Take 6 indium-doped crystals that contain cobalt. Their density of states near the Fermi level and substitution energy, as listed below, were obtained from r2SCAN calculations in VASP.

```
crystal	crystal structure	defect	DOS within 0.4 eV of the Fermi level (states/eV per atom)	substitution energy (eV)
Co2NiS4	spinel	In-doped, cell of 28 atoms	0.5	0.3
CoPtO2	R-3m	In-doped, cell of 28 atoms	0.2	0.8
Co	fcc	In-doped, cell of 27 atoms	0.7	1.1
AlCo	CsCl type	In-doped, cell of 32 atoms	0.5	2.3
CoSi2	fluorite	In-doped, cell of 48 atoms	0.3	3.9
CoSi	CsCl type	In-doped, cell of 32 atoms	0.5	6.4
```

In-doped Co has the highest density of states near the Fermi level here, 0.7 states/eV per atom. In-doped CoPtO2 has the lowest, 0.2 states/eV per atom. The density of states near the Fermi level and the substitution energy do not track each other here. Knowing one tells you little about the other.

The defects carry no charge. Their energies are given for exchange of atoms with the pure elements.